Crystals of space group I-4m2 that contain arsenic, formation energy, lattice parameter a and band gap from calculation

For 12 crystals of space group I-4m2 that contain arsenic, formation energy, lattice parameter a and band gap were computed at the LDA level using ABINIT 10.8.3 and are summarized in the table. The mean atomic masses listed are formula-based values, not calculation results.

| crystal | formation energy (eV/atom) | a (Å) | band gap (eV) | mean atomic mass (u) |
|---|---|---|---|---|
| Al2InAsP2 | -0.425 | 3.975 | 1.4 | 50.94 |
| Al2GaAsP2 | -0.489 | 3.876 | 1.4 | 43.43 |
| Al3As2P | -0.514 | 3.933 | 1.3 | 43.63 |
| Al3SbAs2 | -0.340 | 4.095 | 1.1 | 58.76 |
| AlIn2AsP2 | -0.319 | 4.068 | 0.9 | 65.58 |
| Al2BAsP2 | -0.250 | 3.612 | 0.5 | 33.61 |
| AlB2AsP2 | -0.190 | 3.409 | 0.4 | 30.91 |
| Al3As2N | -0.605 | 3.700 | 0.3 | 40.80 |
| In3AsP2 | -0.205 | 4.168 | 0.2 | 80.22 |
| In3SbAs2 | -0.147 | 4.368 | 0.0 | 102.68 |
| In3As2N | -0.040 | 4.017 | 0.0 | 84.72 |
| In3As2P | -0.202 | 4.216 | 0.0 | 87.55 |

Among the listed crystals, lattice parameter a is largest for In3SbAs2 (4.368 Å) and smallest for AlB2AsP2 (3.409 Å). Crystals with a larger lattice parameter a tend to have a higher mean atomic mass. For Al3SbAs2 and In3As2N the trend does not hold: Al3SbAs2 has the larger lattice parameter a (4.095 Å, 4.017 Å for In3As2N), and its mean atomic mass of 58.76 u is lower than the 84.72 u of In3As2N. Crystals that contain indium (6 in total) show a mean lattice parameter a of 4.135 Å, compared with 3.771 Å for the others. Calculations with LDA tend to give band gaps smaller than experiment.